Calculated volume per atom and formation energy of crystals that contain sodium

The volume per atom and formation energy of 18 crystals that contain sodium were calculated with rev-vdW-DF2, using VASP, and are collected in the table. The mean atomic mass column is obtained from the formula, not from the calculations.

| crystal | structure | volume per atom (Å³) | formation energy (eV/atom) | mean atomic mass (u) |
|---|---|---|---|---|
| NaFeH4 | Cmmm | 9.334 | 0.16 | 13.8 |
| NaC12 | P6/mmm | 9.445 | −0.03 | 12.9 |
| Na2Ga2TeSe3 | P3m1 | 28.394 | −0.20 | 68.7 |
| NaAlBrN | R3m | 23.223 | −0.21 | 36.0 |
| NaAl2As2 | R-3m | 22.389 | −0.28 | 45.4 |
| NaMg2As2 | R-3m | 23.350 | −0.38 | 44.3 |
| NaAgSe | P4/nmm | 23.365 | −0.52 | 69.9 |
| NaBS2 | Pmc2_1 | 21.314 | −0.71 | 24.5 |
| KNaAl2Te4 | I422 | 30.301 | −0.74 | 78.3 |
| NaSbS2 | R-3m | 22.725 | −0.78 | 52.2 |
| Na5In3O4 | Cm | 21.619 | −1.03 | 43.6 |
| Na2La2BiCl5 | I4/mmm | 34.430 | −1.78 | 71.0 |
| Na2La2NCl5 | I4/mmm | 27.430 | −1.82 | 51.5 |
| Na2La2AsCl5 | I4/mmm | 31.502 | −1.93 | 57.6 |
| NaScH2F2 | R3m | 11.794 | −1.98 | 18.0 |
| NaPO3 | R3m | 14.490 | −2.04 | 20.4 |
| Na2HfSnO4 | Cm | 15.603 | −2.10 | 50.9 |
| Na2Co3F8 | R-3m | 13.056 | −2.10 | 28.8 |

For the 3 crystals that contain chlorine, the mean formation energy is −1.84 eV/atom. The remaining crystals give −0.86 eV/atom. In this table the formation energy and the mean atomic mass show no clear relation. Calculations of this sort leave open whether all these crystals can be made. Some have so far existed only on paper.